We calculated the density of states near the Fermi level, elastic constant C13 and elastic constant C12 of 12 crystals of three elements with rVV10, running the unnamed code, and the values are set out in the table below.

\begin{tabular}{lrrrr}
\hline
crystal & structure & DOS within 0.2 eV of the Fermi level (states/eV per atom) & C13 (GPa) & C12 (GPa) \\
\hline
TaNbS4 & P-6m2 & 0.86 & 11.82 & 64.0 \\
NbRuS4 & P-6m2 & 0.80 & 12.09 & 72.1 \\
Hf3Te5Se & R3 & 0.21 & 12.28 & 15.2 \\
Hf2Te3Se & P3m1 & 0.22 & 12.63 & 32.1 \\
Zr3Te5Se & R3 & 0.28 & 13.08 & 16.1 \\
HfTi2Se6 & P-31m & 0.27 & 15.15 & 26.2 \\
CrGa2S4 & P-3m1 & 0.57 & 17.07 & 43.9 \\
ReTeSe & P-3m1 & 0.82 & 19.68 & 49.1 \\
In2Ge2Te5 & P-3m1 & 0.28 & 21.25 & 27.6 \\
In2Ge2S5 & P-3m1 & 0.22 & 23.35 & 40.0 \\
TiNbSe & P4/nmm & 0.65 & 27.93 & 76.7 \\
GePbSe3 & P3m1 & 0.44 & 37.12 & 30.2 \\
\hline
\end{tabular}

As a tendency, the density of states near the Fermi level increased along with the elastic constant C12 across the table. One exception was Hf2Te3Se: its elastic constant C12 was higher than that of Zr3Te5Se (32.1 GPa against 16.1 GPa), yet its density of states near the Fermi level, 0.22 states/eV per atom, was lower than the 0.28 states/eV per atom of Zr3Te5Se. A further exception was In2Ge2S5. Its elastic constant C12 (40.0 GPa) was higher than that of In2Ge2Te5 (27.6 GPa), yet its density of states near the Fermi level (0.22 states/eV per atom) was lower than the 0.28 states/eV per atom found for In2Ge2Te5. The values of the density of states near the Fermi level spanned the range between Hf3Te5Se, with 0.21 states/eV per atom, and TaNbS4, with 0.86 states/eV per atom. Splitting the table into the 3 crystals that contain niobium and the rest gave mean values of the density of states near the Fermi level of 0.77 states/eV per atom and 0.37 states/eV per atom, respectively.